# Calculated band gaps of crystals that contain tellurium

Using VASP with mTASK, we computed band gaps for 8 crystals that contain tellurium. The values follow. Relaxation of the structures was done earlier with HSE06+D3. The mean atomic mass is not a calculated result but follows from the formula.

```
crystal      structure  band gap (eV)  mean atomic mass (u)
TeH4CN2         P2_1/c            4.7                 21.46
TeCO               R3m            4.4                 51.87
Ga7InTe3Se5       P3m1            1.3                 86.28
Te2C            rutile            2.1                 89.07
SiTe2           P2_1/c            2.1                 94.43
GaTe              R-3m            1.2                 98.66
Sb2TeSe2          R-3m            1.0                105.81
Bi2TeSe2          R-3m            1.7                140.70
```

Crystals whose mean atomic mass is higher tend to have a smaller band gap. An exception: SiTe2 has the higher mean atomic mass (94.43 u against 86.28 u for Ga7InTe3Se5) but a larger band gap (2.1 eV against 1.3 eV). The 3 crystals that contain carbon have a mean band gap of 3.7 eV, the others one of 1.5 eV.